Crystals that contain vanadium: maximum atomic spin moments

Table of maximum atomic spin moments for 10 crystals that contain vanadium. The calculations were done in VASP with rev-vdW-DF2. The crystal structures were relaxed beforehand with r2SCAN. The mean atomic mass is not a calculated result. It follows directly from the formula.

```
crystal            mean atomic mass (u)  max. spin moment of an atom (μB)
VCrO3 (R3c)                          30                               3.0
VAg3 (Cu3Au type)                    94                               2.6
VO2 (rutile)                         28                               1.0
V3MoO8 (C2/m)                        31                               1.3
V3MoSe8 (C2/m)                       73                               1.4
Zr2NbVO8 (I-4)                       38                               1.7
VMnO3 (R3c)                          31                               3.8
VCu3 (P6_3/mmc)                      60                               1.4
Hf2NbVO8 (I-4)                       52                               1.8
ZrHfNbVO8 (I-4)                      45                               1.8
```

The maximum atomic spin moment runs from 1.0 μB for VO2 up to 3.8 μB for VMnO3. In this table, maximum atomic spin moment and mean atomic mass don't show any clear relation.